Table of minimum direct gaps for crystals that contain indium

For 11 crystals that contain indium, the table gives the minimum direct gaps calculated with r2SCAN+rVV10 in VASP 6.6.1. Before these calculations, all structures were relaxed with PBEsol. No calculation is involved in the mean atomic mass, which is taken from the formula.

```
crystal      structure  mean atomic mass (u)  minimum direct gap (eV)
ScAlInN3          P3m1                 38.13                     2.73
AlIn2As3          Imm2                 80.23                     0.82
Al4GaInN6         P3m1                 31.38                     1.83
In3SbP2           Imm2                 88.03                     0.37
GaIn5P6          P-4m2                 69.14                     1.17
GaInN2            R-3m                 53.14                     1.18
MgGa3InCdO8        R3m                 42.05                     2.49
AlInP2            P3m1                 50.94                     2.08
In2AsP           P-4m2                 83.88                     0.58
InS               Pnnm                 73.44                     1.96
GaInCdO4           R3m                 51.56                     1.13
```

In most cases, the crystals whose minimum direct gap is larger have a lower mean atomic mass. InS and GaInCdO4 go against this tendency. The minimum direct gap of InS is larger (1.96 eV against 1.13 eV), but its mean atomic mass is higher (73.44 u against 51.56 u).

A further exception is MgGa3InCdO8: its minimum direct gap of 2.49 eV is larger than the 1.83 eV of Al4GaInN6, yet its mean atomic mass, 42.05 u, is higher than that of Al4GaInN6 (31.38 u). Minimum direct gap averages 1.05 eV among the 4 crystals that contain phosphorus and 1.73 eV among the others. Minimum direct gap ranges from 0.37 eV for In3SbP2 to 2.73 eV for ScAlInN3.